### The effective hole mass, minimum direct gap and mean nearest-neighbour distance of crystals of space group Pmn2_1

Listed are 9 crystals of space group Pmn2_1 with their effective hole mass, minimum direct gap and mean nearest-neighbour distance, each calculated with PBEsol in GPAW.

```
crystal	hole mass (mₑ)	minimum direct gap (eV)	mean nearest-neighbour distance (Å)
OsAsP	1.150	1.04	2.341
SnSiO4	1.595	2.00	1.865
Mg2GaAgSe4	0.446	1.38	2.480
TaNbO5	2.237	2.89	1.871
AlInP2	0.302	1.46	2.405
Zn2GaAgS4	0.431	1.51	2.327
InAlN2	0.428	1.06	1.951
AlInAs2	0.126	0.59	2.496
Zn2SeS	0.325	1.54	2.347
```

A larger mean nearest-neighbour distance mostly goes with a smaller effective hole mass. A counterexample is OsAsP, whose mean nearest-neighbour distance of 2.341 Å is larger than the 1.951 Å of InAlN2, while its effective hole mass, 1.150 mₑ, is larger than the 0.428 mₑ found for InAlN2. No crystal in the table exceeds the mean nearest-neighbour distance of AlInAs2 (2.496 Å), and none falls below that of SnSiO4 (1.865 Å).